The table lists the distance to the site's neighbours and change in volume per atom of 15 point defects in crystals that contain oxygen, as calculated with PET-OMat-S+D3(BJ) in UPET 0.3.1.

```
crystal    crystal structure                      defect  mean distance to neighbours (Å)  change in volume (%)
Na14Mn2O9                P-3   H-doped, cell of 25 atoms                            2.605                 3.945
Zr2HfTiO8              I-42m   P-doped, cell of 24 atoms                            2.379                 9.169
Li2TaNbO6                 R3  Ti-doped, cell of 40 atoms                            1.993                 0.110
Bi2SeO2               I4/mmm   F-doped, cell of 25 atoms                            2.482                 1.010
TaNO                  P2_1/c  Ge-doped, cell of 24 atoms                            2.310                 5.870
SnSiO4                    P2   V-doped, cell of 36 atoms                            1.808                -0.864
Sr2NiTeO6               I4/m  Lu-doped, cell of 30 atoms                            2.493                -0.996
MgZnO2                  P3m1                     16.7% N                            2.010                 0.482
Mg4ZnO5                 C2/m  Cu-doped, cell of 50 atoms                            2.133                 0.077
ZrO2                P4_2/nmc  Ga-doped, cell of 24 atoms                            1.896                -1.391
ZnGeO3                   R-3  Ga-doped, cell of 40 atoms                            1.948                -0.750
ZnCdSn2O6                 R3  In-doped, cell of 40 atoms                            2.194                 0.555
Al2O3                   C2/m                    8.33% Si                            1.659                -2.023
K2TaNbO6              P4/mmm  Ru-doped, cell of 40 atoms                            1.974                -1.159
ScGa2InO6              P-3m1   F-doped, cell of 30 atoms                            2.251                 1.509
```

The change in volume per atom broadly follows the distance to the site's neighbours: where the distance to the site's neighbours is larger, the change in volume per atom is mostly larger too. The tendency does not hold for every pair. For Lu-doped Sr2NiTeO6, the distance to the site's neighbours is larger than for MgZnO2 with 16.7% N (2.493 Å and 2.010 Å), but the change in volume per atom is smaller (-0.996 % and 0.482 %). Among these crystals, the distance to the site's neighbours of H-doped Na14Mn2O9 is the largest, at 2.605 Å. That of Al2O3 with 8.33% Si is the smallest, at 1.659 Å.